### Results for crystals that contain silicon: density and volume per atom

This table holds calculated density and volume per atom for 15 crystals that contain silicon. The calculations used Tersoff and were run in LAMMPS 22 Jul 2025. I did not calculate the mean atomic mass. It comes directly from the chemical formula.

```
crystal           density (g/cm³)  volume per atom (Å³)  mean atomic mass (u)
Si5Ge3 (Pmm2)                 3.5                 20.95                 44.79
Si3C (Fmm2)                   2.6                 15.55                 24.07
SiGe2 (I4_1/amd)              4.4                 21.71                 57.78
Si3Ge (Pmc2_1)                3.2                 20.64                 39.22
SiO2 (I-4)                    2.0                 16.73                 20.03
Si9Ge (I-4m2)                 2.7                 20.27                 32.54
Si15Ge (Amm2)                 2.5                 20.18                 30.87
SiGe (wurtzite)               3.9                 21.27                 50.36
Si7Ge (Cmm2)                  2.6                 21.61                 33.65
Si4Ge (R-3m)                  3.0                 20.52                 36.99
SiO2 (Pna2_1)                 2.1                 15.76                 20.03
Si7Ge (Amm2)                  2.7                 20.33                 33.65
Si2Ge (Imm2)                  3.4                 20.85                 42.93
SiC (P4_2/mnm)                3.2                 10.50                 20.05
SiGe (Amm2)                   3.9                 21.28                 50.36
```

- The volume per atom is largest for SiGe2 (21.71 Å³) and smallest for SiC (10.50 Å³).
- Crystals with a larger volume per atom mostly have a higher mean atomic mass as well.
- Against this trend, Si7Ge (Cmm2) has a mean atomic mass of 33.65 u, which is lower than the 42.93 u of Si2Ge, although its volume per atom of 21.61 Å³ is larger than the 20.85 Å³ of Si2Ge.
- For SiGe (wurtzite) the mean atomic mass is 50.36 u and for Si7Ge (Cmm2) it is 33.65 u, a clear difference, even though their volume per atom values, 21.27 Å³ and 21.61 Å³, are nearly the same.